### Lattice parameter a, density and density of states near the Fermi level in a set of crystals with the half-Heusler structure that contain arsenic

This table gathers calculated lattice parameter a, density and density of states near the Fermi level for 7 crystals with the half-Heusler structure that contain arsenic. The calculations were done in GPAW 26.7.0 with PBEsol. The mean atomic mass simply follows from each formula and does not come from the calculations.

| crystal | a (Å) | mean atomic mass (u) | density (g/cm³) | DOS within 0.2 eV of the Fermi level (states/eV per atom) |
|---|---|---|---|---|
| ZnAgAs | 6.10 | 82.72 | 7.248 | 0.132 |
| ZnHgAs | 6.40 | 113.63 | 8.619 | 0.569 |
| ZnAuAs | 6.12 | 112.42 | 9.776 | 0.259 |
| NiGeAs | 5.74 | 68.75 | 7.236 | 0.588 |
| MgAgAs | 6.20 | 69.03 | 5.775 | 0.108 |
| PdSiAs | 5.94 | 69.81 | 6.646 | 0.531 |
| ZnCuAs | 5.82 | 67.95 | 6.882 | 0.117 |

- On the whole, the mean atomic mass goes up with the lattice parameter a: where the lattice parameter a is larger, the mean atomic mass tends to be higher too.
- MgAgAs and ZnAgAs go against this. Although MgAgAs has the larger lattice parameter a of the two, 6.20 Å against 6.10 Å, its mean atomic mass is lower, 69.03 u against 82.72 u.
- ZnHgAs has the largest lattice parameter a here, 6.40 Å, while NiGeAs has the smallest lattice parameter a, 5.74 Å.